### Shear modulus and c-axis phonon-limited resistivity at 300 K of crystals that contain molybdenum

Calculations with PBEsol in the unnamed plane-wave code give the shear modulus and c-axis phonon-limited resistivity at 300 K of the 9 crystals that contain molybdenum shown in the table.

| crystal | shear modulus (GPa) | c-axis phonon-limited resistivity at 300 K (μΩ cm) |
|---|---|---|
| NbMoSiC (P3m1) | 77.2 | 73.50 |
| NbMoSiC (P-6m2) | 110.4 | 37.83 |
| Ta3MoN2 (P3m1) | 116.5 | 36.43 |
| HfMoCO (P3m1) | 127.3 | 623.99 |
| TaMoC2 (P-6) | 131.1 | 80.65 |
| VMoC (I-4m2) | 132.3 | 115.67 |
| WMoC (I4_1md) | 190.8 | 24.09 |
| HfMoN2 (P312) | 191.0 | 65.40 |
| TiMoN2 (P6_3/mmc) | 223.3 | 138.85 |

The c-axis phonon-limited resistivity at 300 K ranges from 24.09 μΩ cm for WMoC to 623.99 μΩ cm for HfMoCO. Knowing the c-axis phonon-limited resistivity at 300 K of a crystal in this table says little about its shear modulus.